Here are 12 films that contain zinc. For each I give the band gap, ionisation energy and electron affinity as I calculated them at the HSE06 level with VASP. The atomic positions and cells were taken from a prior PBEsol relaxation.

\begin{tabular}{lrrrrr}
\hline
crystal & crystal structure & film & band gap (eV) & ionisation energy (eV) & electron affinity (eV) \\
\hline
Sr2Zn2AsPF2(100) & – & 8 Å, P at the surface & 1.8 & 3.992 & 2.161 \\
Mg2Zn2Se3O(11-20) & – & 8 Å, O at the surface & 2.7 & 6.036 & 3.297 \\
Mg2ZnCdO4(11-20) & P3m1 & 6.6 Å & 3.2 & 6.717 & 3.514 \\
ZnCdSeS(11-20) & R3m & 8.1 Å & 2.9 & 6.492 & 3.637 \\
Na3Li2Zn5Sb5(100) & – & 11 Å, Li at the surface & 0.8 & 4.490 & 3.718 \\
ZnSnAs2(110) & I-42d & 4.1 Å & 1.5 & 5.504 & 4.000 \\
ZnHgTeSe(11-20) & P3m1 & 8.6 Å & 1.9 & 5.936 & 4.014 \\
Mg4ZnO5(100) & – & 9 Å, Mg at the surface & 1.2 & 5.249 & 4.037 \\
MgZnO2(100) & Pmmn & 4.5 Å & 1.1 & 5.185 & 4.085 \\
Zn2SO(110) & P4/mmm & 9.5 Å & 1.9 & 6.207 & 4.289 \\
ZnO(10-10) & wurtzite & 11.2 Å & 2.5 & 6.923 & 4.435 \\
SrZnTe2(110) & – & 9 Å, Zn at the surface & 0.8 & 6.147 & 5.394 \\
\hline
\end{tabular}

I get the highest ionisation energy for ZnO(10-10) (6.923 eV) and the lowest ionisation energy for Sr2Zn2AsPF2(100) (3.992 eV). Where the ionisation energy is higher, the band gap is mostly larger as well. Compare SrZnTe2(110) with Sr2Zn2AsPF2(100). The ionisation energy of SrZnTe2(110) is 6.147 eV, that of Sr2Zn2AsPF2(100) 3.992 eV, but the band gap of SrZnTe2(110), 0.8 eV, is smaller than that of Sr2Zn2AsPF2(100), 1.8 eV. The band gap of Zn2SO(110) is 1.9 eV and that of SrZnTe2(110) is 0.8 eV, even though their ionisation energies are nearly equal (6.207 eV and 6.147 eV).